**Data brief on crystals that contain phosphorus: formation energy and mean nearest-neighbour distance**

Below are the formation energy and mean nearest-neighbour distance of 14 crystals that contain phosphorus, each calculated with SevenNet-l3i5 using SevenNet.

| crystal | formation energy (eV/atom) | mean nearest-neighbour distance (Å) |
|---|---|---|
| In4SbAs2P (R3m) | −0.18 | 2.670 |
| SrZrNi4P4 (C2/m) | −0.84 | 2.361 |
| TiMoP2 (Imm2) | −0.97 | 2.458 |
| Nb4BPTe2 (P-3m1) | −0.55 | 2.518 |
| Zn2Ge2As3P (C2) | −0.19 | 2.418 |
| GaB2SbP2 (P3m1) | 0.04 | 2.109 |
| Ni2P (P-62m) | −0.51 | 2.249 |
| Cd3AsP (P-6m2) | −0.01 | 2.613 |
| CuPO2 (P4mm) | −0.42 | 1.951 |
| Ru2AsP (Pmc2_1) | −0.40 | 2.309 |
| Ga5AsP4 (Imm2) | −0.40 | 2.388 |
| AlGa2In2P5 (R3m) | −0.36 | 2.412 |
| Sr4P2O (I4/mmm) | −1.55 | 2.708 |
| Al3AsP2 (P3m1) | −0.60 | 2.391 |

Across this table, knowing the mean nearest-neighbour distance says little about the formation energy. For mean nearest-neighbour distance, the range runs from 1.951 Å for CuPO2 up to 2.708 Å for Sr4P2O.